The table below lists work function and layer spacing for 17 sheets that contain titanium, calculated with PBE+D3(BJ) in VASP.

```
crystal                                 form  work function (eV)  layer spacing (Å)
TiTe2       turned 180°, Te over a deeper Te                 4.8              6.643
TiSnSe3S                            3 layers                 5.7              5.982
Ti3SnS8                             2 layers                 6.1              5.646
TiCl3                               2 layers                 5.2              5.899
TiSnSe2S2                           2 layers                 5.9              5.912
HfTiSe4                             2 layers                 5.3              6.020
TiClO                               2 layers                 5.1              7.539
ZrTiSn2Se8                          2 layers                 5.7              6.049
Hf2TiSe6                            2 layers                 5.3              6.040
TiVS4                               2 layers                 5.6              5.594
TiSe2                               2 layers                 5.3              5.936
TiMoS4                              2 layers                 6.1              5.850
TiS2                     parallel, S over Ti                 5.8              5.816
Ti5AlI2                             2 layers                 3.8             11.061
Ti2PTe2                             2 layers                 4.9              9.312
ZrTiTe4                             3 layers                 4.9              6.501
TiWSe2S2                            2 layers                 5.8              6.082
```

- Crystals with a larger work function tend to have a smaller layer spacing, though not without exceptions.
- The tendency breaks for TiWSe2S2 and TiCl3. Although the work function of TiWSe2S2 (5.8 eV) is larger than that of TiCl3 (5.2 eV), the layer spacing of TiWSe2S2 (6.082 Å) is larger than that of TiCl3 (5.899 Å).
- The 7 crystals that contain sulfur have a mean work function of 5.9 eV, the rest a mean of 5.0 eV.